**Table of elastic constant C33 and formation energy for crystals of space group P-6m2**

The table lists the elastic constant C33 and formation energy of 9 crystals of space group P-6m2. All values were calculated with SevenNet-0 in SevenNet 0.13.0.

```
crystal   C33 (GPa)  formation energy (eV/atom)
RbCaCO3F      92.60                     −2.4537
TiNb3N4      713.43                     −1.1345
Na6BiAs       33.49                     −0.3862
YFeNi3Pt     270.41                     −0.3809
Ru8SiGe3     337.56                     −0.1517
InAu2Sb       90.81                     −0.1378
Co4GeSn      283.26                      0.0071
MnCo3        298.80                      0.0320
InCo4Bi      247.54                      0.3424
```

There is no clear trend between formation energy and elastic constant C33 in this set of crystals. In the table, the elastic constant C33 ranges from 33.49 GPa for Na6BiAs to 713.43 GPa for TiNb3N4. So TiNb3N4 has the highest elastic constant C33 and Na6BiAs the lowest elastic constant C33.